# Crystals of three elements: static permittivity, electronic permittivity and minimum direct gap

The table below lists the static permittivity, electronic permittivity and minimum direct gap of 7 crystals of three elements, calculated with PBEsol in Quantum ESPRESSO 7.5. You can get the mean atomic mass from the formula alone, without any calculation of the crystal.

| crystal | structure | static relative permittivity | electronic relative permittivity | minimum direct gap (eV) | mean atomic mass (u) |
|---|---|---|---|---|---|
| NaBiF6 | Fm-3m | 3.83 | 1.897 | 2.83 | 43.24 |
| Na2PdH4 | I4/mmm | 7.10 | 3.662 | 2.15 | 22.35 |
| MgZn3S4 | P3m1 | 8.38 | 5.525 | 2.23 | 43.59 |
| Al4AsP3 | I-42m | 10.80 | 8.645 | 1.40 | 34.47 |
| Mg3Al2N4 | C2/c | 15.81 | 4.941 | 2.78 | 20.32 |
| HfGe3O8 | Cmmm | 19.74 | 4.603 | 1.85 | 43.70 |
| TaFeSb | half-Heusler | 35.63 | 20.994 | 1.54 | 119.52 |

The largest minimum direct gap in the table belongs to NaBiF6 (2.83 eV), the smallest to Al4AsP3 (1.40 eV). Where the minimum direct gap is larger, the electronic permittivity is usually lower. Not every pair follows this. For MgZn3S4 and HfGe3O8 the minimum direct gap is 2.23 eV and 1.85 eV, and the electronic permittivity is 5.525 and 4.603, so MgZn3S4 has the larger minimum direct gap but the higher electronic permittivity.